**Comparing density, effective hole mass and formation energy across crystals that contain selenium**

Here we look at 10 crystals that contain selenium. Their density, effective hole mass and formation energy were calculated with vdW-DF-C09, using SIESTA, and are given in the table.

```
crystal,density (g/cm³),hole mass (mₑ),formation energy (eV/atom)
Mg3TeSe2 (I-4m2),3.42,0.764,-1.121
Al2Cu2SeS3 (C2),3.85,0.560,-0.884
MgZnCd2Se4 (Cm),4.91,0.267,-0.724
Ga2Cu2SeS3 (C2),4.71,0.297,-0.654
Bi4SeS5 (Pm),6.81,0.202,-0.521
Al2TeSe (P6_3mc),3.86,0.311,-0.512
Ga2TeSe (P6_3mc),5.19,0.140,-0.424
Zn3Te2Se (C222),5.63,0.202,-0.366
Mo2Te3Se (Pmn2_1),7.52,1.376,-0.308
GeBi2Te2Se2 (R3m),7.20,1.044,-0.248
```

The density ranges from 3.42 g/cm³ for Mg3TeSe2 up to 7.52 g/cm³ for Mo2Te3Se. When we compare the formation energy with the density, we see that a higher formation energy usually comes with a higher density. One case that goes against this is Al2TeSe compared with MgZnCd2Se4. With a formation energy of -0.512 eV/atom against -0.724 eV/atom, Al2TeSe has the higher formation energy, but its density of 3.86 g/cm³ is lower than the 4.91 g/cm³ of MgZnCd2Se4. If we only looked at the formation energy, Bi4SeS5 and Al2TeSe would seem alike (-0.521 eV/atom and -0.512 eV/atom), but the density separates them clearly (6.81 g/cm³ against 3.86 g/cm³). Whether all of these crystals can be made is not something these calculations answer, and a few exist only on paper.